Calculated Fermi velocity and density of states near the Fermi level for crystals of space group F-43m that contain palladium

Here we have 9 crystals of space group F-43m that contain palladium, and the table gives their Fermi velocity and density of states near the Fermi level as we calculate them with LDA (VWN) in FLEUR. Before these calculations, we relax the crystal structures with a different method, PBEsol. The mean atomic mass in the table doesn't come from the calculations. We get it straight from the formula.

| crystal | mean Fermi velocity (×10⁵ m/s) | DOS within 0.2 eV of the Fermi level (states/eV per atom) | mean atomic mass (u) |
|---|---|---|---|
| CoNi2Pd | 1.983 | 1.498 | 70.68 |
| LaCdCuPd | 5.642 | 0.520 | 105.32 |
| BaCdCuPd | 6.277 | 0.419 | 104.93 |
| NiCuPdSn | 7.159 | 0.490 | 86.84 |
| Li2PdSb | 8.122 | 0.310 | 60.52 |
| SrCdCuPd | 8.460 | 0.378 | 92.50 |
| Li2InPd | 8.800 | 0.371 | 58.78 |
| LiMgPdSn | 9.765 | 0.270 | 64.09 |
| CuAgPdSn | 10.199 | 0.325 | 99.14 |

Density of states near the Fermi level and Fermi velocity tend to pull in opposite directions here: a higher density of states near the Fermi level usually comes with a lower Fermi velocity. One exception shows up with Li2InPd and Li2PdSb: Li2InPd has the higher density of states near the Fermi level (0.371 states/eV per atom against 0.310 states/eV per atom), and still its Fermi velocity is higher, 8.800 ×10⁵ m/s against 8.122 ×10⁵ m/s. Averaging the Fermi velocity over the 3 crystals that contain tin gives 9.041 ×10⁵ m/s. Over the remaining crystals it gives 6.547 ×10⁵ m/s. Of all these crystals, CoNi2Pd shows the lowest Fermi velocity at 1.983 ×10⁵ m/s, while CuAgPdSn reaches 10.199 ×10⁵ m/s, the highest Fermi velocity here.